# Crystals that contain oxygen and their computed band gap, density and volume per atom

For 9 crystals that contain oxygen, we calculated band gap, density and volume per atom with vdW-DF as implemented in SIESTA, and the results are collected below. Unlike the other columns, the mean atomic mass needs no calculation, since the formula fixes it.

| crystal | structure | band gap (eV) | density (g/cm³) | volume per atom (Å³) | mean atomic mass (u) |
|---|---|---|---|---|---|
| ZrCO4 | I4_1/amd | 3.9 | 4.66 | 9.9 | 28 |
| IrO2 | rutile | 0.0 | 11.08 | 11.2 | 75 |
| LaAlO3 | cubic perovskite | 3.6 | 6.22 | 11.4 | 43 |
| HfO2 | Pca2_1 | 4.3 | 9.98 | 11.7 | 70 |
| Hf4C3O | Cmmm | 0.0 | 12.43 | 12.8 | 96 |
| YTaO4 | C2/c | 4.1 | 7.12 | 13.0 | 56 |
| KTaO3 | cubic perovskite | 2.1 | 6.70 | 13.3 | 54 |
| CdO | P4_2/mnm | 0.0 | 5.78 | 18.5 | 64 |
| CsReO4 | I4_1/amd | 4.1 | 4.69 | 22.6 | 64 |

In this table, the density and the volume per atom show no clear relation to each other. To get the density, divide the mean atomic mass (in u) by the volume per atom (in Å³) and multiply by 1.6605. The result is in g/cm³. With densities of 4.66 g/cm³ and 4.69 g/cm³, ZrCO4 and CsReO4 are almost alike in this respect, yet their volumes per atom differ clearly (9.9 Å³ and 22.6 Å³). For the volume per atom, the extremes are CsReO4 (22.6 Å³) and ZrCO4 (9.9 Å³).